Values for defect formation energy and density of states near the Fermi level of 17 silicon vacancies come from PBE calculations run in VASP.

| crystal | crystal structure | defect | defect formation energy (eV) | DOS within 0.4 eV of the Fermi level (states/eV per atom) |
|---|---|---|---|---|
| ZrMoSi | Fmmm | Si vacancy, cell of 23 atoms | 3.14 | 0.777 |
| CoCu2SiS4 | I-42m | Si vacancy, cell of 31 atoms | 2.77 | 0.545 |
| ZrTi3Si8 | C222 | Si vacancy (site 1 of 3), cell of 23 atoms | 2.49 | 0.521 |
| NiPdSi | P-62m | Si vacancy (next to 6 Ni and 3 Pd), cell of 26 atoms | 3.31 | 0.463 |
| HfTiSi4 | F222 | Si vacancy (next to 3 Hf, 9 Si and 2 Ti), cell of 35 atoms | 2.33 | 0.429 |
| TiTaSi4 | F222 | Si vacancy (next to 9 Si, 2 Ta and 3 Ti), cell of 35 atoms | 2.14 | 0.346 |
| W3MoSi7Ge | Amm2 | Si vacancy (next to 1 Mo, 5 Si and 4 W), cell of 23 atoms | 2.68 | 0.339 |
| Ni4Si3Ge | Pm | Si vacancy (next to 6 Ni and 2 Si), cell of 31 atoms | 1.91 | 0.329 |
| NiPtIr2Si4 | Pm | Si vacancy (site 4 of 4), cell of 31 atoms | 2.95 | 0.315 |
| W3MoSi8 | Cmmm | Si vacancy (next to 3 Mo, 5 Si and 2 W), cell of 35 atoms | 2.51 | 0.299 |
| CoNi3Si8 | Cmmm | Si vacancy (next to 4 Ni), cell of 23 atoms | 1.22 | 0.276 |
| Si4GePb | P3m1 | Si vacancy (site 2 of 4), cell of 23 atoms | −0.03 | 0.254 |
| Si3Ge5Sn2 | R3m | Si vacancy (site 1 of 3), cell of 29 atoms | 0.67 | 0.216 |
| Si4GeC3 | P-43m | Si vacancy, cell of 31 atoms | 1.35 | 0.134 |
| Si2GeC | Pmc2_1 | Si vacancy (site 2 of 2), cell of 31 atoms | 1.19 | 0.132 |
| Si4GeSn2C5 | P3m1 | Si vacancy (site 1 of 4), cell of 35 atoms | −1.21 | 0.116 |
| Si3C | P-4m2 | Si vacancy (next to 4 Si), cell of 31 atoms | −0.78 | 0.099 |

At 3.31 eV, the defect formation energy of the Si vacancy in NiPdSi is the highest here. The defect formation energy of the Si vacancy in Si4GeSn2C5, −1.21 eV, is the lowest. Where the density of states near the Fermi level is higher, the defect formation energy is mostly higher as well.

The Si vacancy in ZrTi3Si8 and the Si vacancy in NiPtIr2Si4 go against this: the Si vacancy in ZrTi3Si8 has the higher density of states near the Fermi level (0.521 states/eV per atom vs 0.315 states/eV per atom), yet its defect formation energy is lower (2.49 eV vs 2.95 eV). For the 4 entries that contain carbon, the defect formation energy averages 0.14 eV. The remaining ones average 2.16 eV. All defects are in the neutral state, with energies referenced to the pure elements as the source and sink of atoms.